Listed are 8 crystals of space group I4/m together with their band gaps. The numbers come from calculations with PBEsol, run in FLEUR. Structures were relaxed with r2SCAN first, and the properties were then calculated on those fixed structures with a different method. No calculation is behind the mean atomic mass. It is fixed by the composition given in the formula.

| crystal | band gap (eV) | mean atomic mass (u) |
|---|---|---|
| TaAg4 | 0.00 | 122.49 |
| CrPd4 | 0.00 | 95.54 |
| Ti5Te4 | 0.00 | 83.30 |
| YIn4N5 | 0.50 | 61.82 |
| Zr4HfN5 | 0.00 | 61.34 |
| Sr2HfSnO6 | 4.09 | 56.84 |
| Sr2ZrSnO6 | 4.10 | 48.12 |
| Sr2TiSnO6 | 3.06 | 43.78 |

Looking down the table, you will see that a lower mean atomic mass mostly comes with a larger band gap, although not in every case. Compare YIn4N5 with Zr4HfN5. The band gap is 0.50 eV for YIn4N5 and 0.00 eV for Zr4HfN5, so YIn4N5 has the larger band gap. Even so, its mean atomic mass is higher: 61.82 u against 61.34 u. Among these crystals, 3 contain tin. Their mean band gap is 3.75 eV, while the rest have a mean band gap of 0.10 eV.